## Results for films with (0001) faces: density of states near the Fermi level, work function and maximum atomic spin moment

Listed below are 8 films with (0001) faces with their density of states near the Fermi level, work function and maximum atomic spin moment. All values were calculated with PBE in GPAW 26.7.0. Before these calculations, the structures were relaxed with PBEsol.

```
crystal,crystal structure,film,DOS within 0.2 eV of the Fermi level (states/eV per atom),work function (eV),max. spin moment of an atom (μB)
CrSn2(0001),–,"10 Å, Cr at the surface",0.795,4.07,3.151
CrMoSn4(0001),–,"10 Å, Mo at the surface",0.752,4.22,2.676
CoIr(0001),–,"8 Å, Ir at the surface",1.098,5.37,1.709
Fe3Ge(0001),P6_3/mmc,6.2 Å,0.824,4.41,2.276
NiPt2(0001),–,"13 Å, Pt at the surface",1.457,5.36,0.918
Mn3Sn(0001),P6_3/mmc,6.4 Å,1.202,4.41,2.349
Co(0001),hcp,5.9 Å,1.159,3.75,1.703
CrWSn4(0001),–,"10 Å, W at the surface",0.696,4.25,2.701
```

The maximum atomic spin moment and the density of states near the Fermi level broadly run in opposite directions: the crystals with a larger maximum atomic spin moment mostly have a lower density of states near the Fermi level. Against this tendency, Mn3Sn(0001) has a larger maximum atomic spin moment than CoIr(0001) (2.349 μB against 1.709 μB) and still a higher density of states near the Fermi level (1.202 states/eV per atom against 1.098 states/eV per atom). Averaged over the 4 crystals that contain tin, the maximum atomic spin moment comes to 2.719 μB. The other crystals give a mean of 1.651 μB.